Exercise on crystals that contain platinum: minimum optical phonon frequency and maximum zone-centre phonon frequency without LO shift

Using UPET at the PET-MAD-S 1.6 level, we computed the minimum optical phonon frequency and maximum zone-centre phonon frequency without LO shift of 10 crystals that contain platinum. The table collects these results. No calculation is behind the mean atomic mass. The formula of each crystal determines it.

\begin{tabular}{lrrrr}
\hline
crystal & structure & min. optical phonon at Γ (cm⁻¹) & mean atomic mass (u) & max. phonon at Γ, no LO shift (cm⁻¹) \\
\hline
Pt2PN3 & P2\_1 & 137 & 77.2 & 885.88 \\
PtRh & R-3m & 129 & 149.0 & 228.61 \\
NbPtRu2 & Heusler & 129 & 122.5 & 157.24 \\
PtS & P4\_2/mmc & 108 & 113.6 & 475.15 \\
PtAs2 & Pa-3 & 97 & 115.0 & 279.35 \\
TaPtSi2 & Pmn2\_1 & 82 & 108.0 & 377.85 \\
AlAgPt2F12 & P-1 & 61 & 47.1 & 631.12 \\
PtRh & P-3m1 & 43 & 149.0 & 229.65 \\
LaGaPt2Ge & Pmm2 & 41 & 134.3 & 202.45 \\
LaPt2GeSn & Pmm2 & -39 & 144.1 & 208.28 \\
\hline
\end{tabular}

In most cases, the crystal with the higher maximum zone-centre phonon frequency without LO shift has the lower mean atomic mass. PtRh (P-3m1) and NbPtRu2 go against this. The maximum zone-centre phonon frequency without LO shift is higher for PtRh (P-3m1) (229.65 cm⁻¹) than for NbPtRu2 (157.24 cm⁻¹), whereas the mean atomic mass of PtRh (P-3m1), 149.0 u, is higher than that of NbPtRu2, 122.5 u. Another case that goes against the trend involves PtRh (R-3m) and LaGaPt2Ge. Although the maximum zone-centre phonon frequency without LO shift of PtRh (R-3m) (228.61 cm⁻¹) is higher than that of LaGaPt2Ge (202.45 cm⁻¹), the mean atomic mass of PtRh (R-3m) (149.0 u) is higher than that of LaGaPt2Ge (134.3 u). The maximum zone-centre phonon frequency without LO shift ranges from 157.24 cm⁻¹ for NbPtRu2 to 885.88 cm⁻¹ for Pt2PN3. A frequency printed with a minus sign in this table is not a real negative frequency. It marks an imaginary one, and that is the sign that the structure is unstable in this form.